SevenNet-0+D3(BJ) calculations in SevenNet 0.13.0 supply the bulk modulus and shear modulus for the 14 crystals of space group Cm that contain sulfur of this table. Mean atomic masses come from the chemical formulas, not from the calculations.

```
crystal,mean atomic mass (u),bulk modulus (GPa),shear modulus (GPa)
Ga4SeS3,56.8,29.07,13.3
In6Se5S,93.0,29.49,10.6
W2MoSe3S3,88.5,59.41,22.7
Li3PSeS3,28.4,28.61,6.0
Ga2In2SeS3,68.0,32.35,13.6
Li3PSe3S,40.1,24.66,5.1
BiSb3Te3S3,105.3,39.03,10.0
ZrHf2Se4S2,92.0,36.79,21.2
Hf3Se2S4,91.3,43.29,25.1
Sb4Te2Se3S,101.1,38.60,10.7
AlGaS3,38.6,75.83,30.5
In3Se2S,89.1,34.56,13.3
Sn3Se4S2,81.8,36.51,14.6
PtSn2SeS5,74.6,43.55,18.5
```

- A higher shear modulus mostly goes with a higher bulk modulus.
- One exception is Ga2In2SeS3. It has a higher shear modulus than BiSb3Te3S3, 13.6 GPa against 10.0 GPa, but a lower bulk modulus, 32.35 GPa against 39.03 GPa.
- The highest bulk modulus is found for AlGaS3 and the lowest for Li3PSe3S, with 75.83 GPa and 24.66 GPa.